### Summary of minimum direct gap and ionisation energy for films with (110) faces

Calculated values of minimum direct gap and ionisation energy are given below for 12 films with (110) faces. All calculations used PBE0@PBE and were run in GPAW. Structural relaxation was carried out separately, with PBE, prior to these calculations.

```
crystal        crystal structure              film  minimum direct gap (eV)  ionisation energy (eV)
C(110)                   diamond  16.4 Å, H-capped                    3.338                    3.87
GaP(110)             zinc blende             3.9 Å                    3.525                    6.42
ZrSiO4(110)             I4_1/amd             4.7 Å                    6.614                    9.43
Rb2BrCl(110)              P4/mmm            11.6 Å                    5.771                    6.71
GaAs(110)            zinc blende             4.1 Å                    3.099                    5.99
ZnTe(110)            zinc blende             8.7 Å                    3.263                    6.14
NaH(110)               rock salt             8.5 Å                    5.162                    5.15
HfSnO4(110)             I4_1/amd             9.6 Å                    4.349                    8.83
CsKSnCl6(110)              F-43m             3.7 Å                    5.150                    8.51
InP(110)             zinc blende             6.3 Å                    2.413                    5.95
Al2O3(110)                  C2/m             5.7 Å                    6.460                    8.89
SiC(110)             zinc blende   6.2 Å, H-capped                    4.088                    6.14
```

Crystals whose minimum direct gap is larger mostly show a higher ionisation energy as well. NaH(110) and GaP(110) are an exception: the minimum direct gap of NaH(110) is larger (5.162 eV against 3.525 eV), but its ionisation energy of 5.15 eV is lower than that of GaP(110) (6.42 eV). For the 3 entries that contain oxygen, the mean ionisation energy is 9.05 eV. The remaining entries have a mean of 6.10 eV. For ionisation energy, the extremes are ZrSiO4(110) at 9.43 eV and C(110) at 3.87 eV, the former being the highest and the latter the lowest in the table.